Listed here are 17 crystals of space group R-3m and their elastic constant C11, Debye temperature and bulk modulus, each value calculated by UPET with PET-OMat-S+D3(BJ).

```
crystal     C11 (GPa)  elastic Debye temperature (K)  bulk modulus (GPa)
P2Se3              96                            251               36.74
Mg2PI             116                            327               48.11
GaInCu2O4         178                            353              136.83
ScInCu2O4         187                            377              133.57
Hf3Si3N8          343                            475              231.99
BaNb2P2O11        186                            478               79.97
LuTaO4            402                            498              240.83
YInN2             311                            514              163.08
Zr3Si3N8          299                            534              219.18
Li2HCl             78                            536               35.63
TaVO4             432                            589              252.45
Sc3In2N5          372                            628              186.87
Sc2AlInN4         385                            698              202.48
Mg3ZnO4           321                            754              166.89
Ti3Si3N8          410                            762              248.69
SiGe5N8           515                            844              226.99
Si3Ge3N8          586                            975              265.81
```

On the whole, elastic constant C11 follows bulk modulus: the higher the bulk modulus, the higher the elastic constant C11, with exceptions. Hf3Si3N8 and Sc2AlInN4 go against this: Hf3Si3N8 has the higher bulk modulus (231.99 GPa against 202.48 GPa) but the lower elastic constant C11 (343 GPa against 385 GPa).

Likewise, LuTaO4 has a higher bulk modulus than SiGe5N8 (240.83 GPa vs. 226.99 GPa) but a lower elastic constant C11 (402 GPa vs. 515 GPa). For the 3 crystals that contain phosphorus, mean bulk modulus is 54.94 GPa. For all others it is 193.66 GPa.